For 12 crystals of two elements, we calculated density of states near the Fermi level, maximum zone-centre phonon frequency without LO shift and mean nearest-neighbour distance with PBE, using the unnamed plane-wave code. The results are given in the following table. Unlike the other columns, the mean atomic mass is taken from the formula and not from the calculations.

```
crystal     structure  DOS within 0.2 eV of the Fermi level (states/eV per atom)  mean atomic mass (u)  max. phonon at Γ, no LO shift (cm⁻¹)  mean nearest-neighbour distance (Å)
InPt3      Cu3Au type                                                        0.8                175.01                                 173.9                               2.8631
Pt2Si    antifluorite                                                        0.6                139.41                                 313.8                               2.4856
In3Ag5          P-3m1                                                        0.4                110.48                                 154.9                               2.9707
TaN           WC type                                                        0.0                 97.48                                 529.5                               2.2362
Na2Au          I4/mcm                                                        0.3                 80.98                                 167.8                               2.9995
Mg3Ir        P6_3/mmc                                                        0.4                 66.28                                 365.8                               2.8079
BaSi2       CdI2 type                                                        0.3                 64.50                                 389.8                               2.7349
MnZn        CsCl type                                                        0.5                 60.16                                 232.8                               2.5916
BaCa5            C2/m                                                        1.3                 56.29                                 140.2                               3.9453
TiNi           P2_1/m                                                        0.7                 53.28                                 240.9                               2.5440
RuSi2        fluorite                                                        0.8                 52.41                                 247.3                               2.4585
ZnAl             Pmma                                                        0.4                 46.18                                 260.1                               2.7527
```

When the crystals are compared pairwise, the one with the larger mean nearest-neighbour distance mostly has the lower maximum zone-centre phonon frequency without LO shift. Not every pair follows the rule. For Mg3Ir the mean nearest-neighbour distance is 2.8079 Å and for TiNi it is 2.5440 Å, yet the maximum zone-centre phonon frequency without LO shift of Mg3Ir (365.8 cm⁻¹) is higher than that of TiNi (240.9 cm⁻¹). The same kind of deviation is seen between BaSi2 and RuSi2. The mean nearest-neighbour distance of BaSi2 is larger than that of RuSi2 (2.7349 Å and 2.4585 Å), and yet the maximum zone-centre phonon frequency without LO shift of BaSi2 is higher, at 389.8 cm⁻¹ against 247.3 cm⁻¹. At the upper end of the maximum zone-centre phonon frequency without LO shift column stands TaN with 529.5 cm⁻¹. At the lower end stands BaCa5 with 140.2 cm⁻¹. InPt3 and Mg3Ir have nearly the same mean nearest-neighbour distance (2.8631 Å and 2.8079 Å), but their maximum zone-centre phonon frequency without LO shift differs clearly: 173.9 cm⁻¹ against 365.8 cm⁻¹.